# Point defects in crystals that contain palladium: substitution energy and change in volume per atom

The substitution energy and change in volume per atom of 14 point defects in crystals that contain palladium were calculated with PBEsol, using VASP, and are collected in the table.

```
crystal,crystal structure,defect,substitution energy (eV),change in volume (%)
PdPtTe4,P-3m1,"S-doped, cell of 24 atoms",0.37,-1.49
SrPd2,cubic Laves,"Co-doped, cell of 24 atoms",1.72,-1.26
Ti5Pd3Si8,Pm,"Ni-doped, cell of 32 atoms",0.24,-0.95
Pd2Pt3,C2/m,"Li-doped, cell of 30 atoms",-1.24,-0.61
BaPd2As2,I4/mmm,"Co-doped, cell of 25 atoms",0.79,-0.50
CoPdSO,R3m,"N-doped, cell of 28 atoms",2.66,-0.37
LiPd,CsCl type,"Pt-doped, cell of 32 atoms",-0.13,-0.21
NaPd3,I4/mmm,"Pt-doped, cell of 32 atoms",-0.07,0.02
NiPd,R-3m,"Co-doped, cell of 32 atoms",0.00,0.04
AuPd,R-3m,"Pt-doped, +1% biaxial strain in the (0001) plane, cell of 32 atoms",0.18,0.05
PdTe2,CdI2 type,"Br-doped, cell of 27 atoms",0.06,0.13
PdIr2,I4/mmm,"Ag-doped, −0.8% biaxial strain in the (001) plane, cell of 27 atoms",1.09,0.44
Pd2Si,antifluorite,"Ga-doped, cell of 24 atoms",0.26,0.66
PdSe2,Pa-3,"Ag-doped, cell of 24 atoms",0.74,1.80
```

The largest change in volume per atom belongs to Ag-doped PdSe2 (1.80 %) and the smallest to S-doped PdPtTe4 (−1.49 %). No clear link between the substitution energy and the change in volume per atom can be seen here.